## Films with (11-20) faces compared by electron affinity, minimum direct gap and ionisation energy

Below are the electron affinity, minimum direct gap and ionisation energy of 16 films with (11-20) faces. All values come from r2SCAN calculations run in the unnamed code. For the structures, we relied on a prior relaxation with PBE.

| crystal | crystal structure | film | electron affinity (eV) | minimum direct gap (eV) | ionisation energy (eV) |
|---|---|---|---|---|---|
| LaAgO2(11-20) | P6_3/mmc | 3.8 Å | 1.7 | 3.125 | 4.87 |
| NaLaSeO(11-20) | R3m | 16.0 Å | 2.0 | 2.122 | 4.08 |
| CaTiTeO2(11-20) | P3m1 | 3.7 Å | 3.1 | 1.956 | 4.95 |
| AlAgTe2(11-20) | R-3m | 8.2 Å | 3.3 | 2.555 | 5.79 |
| ZrCdSeC(11-20) | P3m1 | 8.0 Å | 3.6 | 1.345 | 4.70 |
| Ge3Sn(11-20) | R3m | 6.4 Å, H-capped | 3.6 | 1.449 | 4.81 |
| GaInBAs3(11-20) | P3m1 | 3.9 Å | 3.7 | 1.826 | 5.55 |
| Ga3InP4(11-20) | P3m1 | 9.9 Å | 3.8 | 1.937 | 5.59 |
| Pb4TeSeS2(11-20) | R3m | 6.6 Å | 3.9 | 1.059 | 4.75 |
| GeSn(11-20) | R-3m | 8.8 Å, H-capped | 4.2 | 0.462 | 4.65 |
| ZnCdSe2(11-20) | R3m | 16.8 Å | 4.3 | 1.614 | 5.95 |
| CoAgO2(11-20) | P6_3/mmc | 5.8 Å | 4.4 | 0.620 | 4.83 |
| AlGaPN(11-20) | R3m | 8.7 Å | 4.4 | 0.611 | 4.82 |
| In4P3N(11-20) | R3m | 6.1 Å | 4.4 | 0.950 | 5.27 |
| GaInN2(11-20) | R3m | 8.5 Å | 4.6 | 0.853 | 5.43 |
| AlGa2In2As5(11-20) | R3m | 6.3 Å | 4.6 | 0.913 | 5.30 |

- If we take only the 4 crystals that contain oxygen, the mean electron affinity is 2.8 eV. For the rest it is 4.0 eV.
- As a rule of thumb for this table, the larger the electron affinity, the smaller the minimum direct gap, although the trend is not strict.
- One exception is AlGa2In2As5(11-20) compared with GeSn(11-20): AlGa2In2As5(11-20) has the larger electron affinity of the two (4.6 eV against 4.2 eV), yet its minimum direct gap is larger (0.913 eV against 0.462 eV).
- The same happens with Ga3InP4(11-20) and ZrCdSeC(11-20). The electron affinity of Ga3InP4(11-20), at 3.8 eV, is larger than the 3.6 eV of ZrCdSeC(11-20), but the minimum direct gap of Ga3InP4(11-20) is larger, at 1.937 eV against 1.345 eV.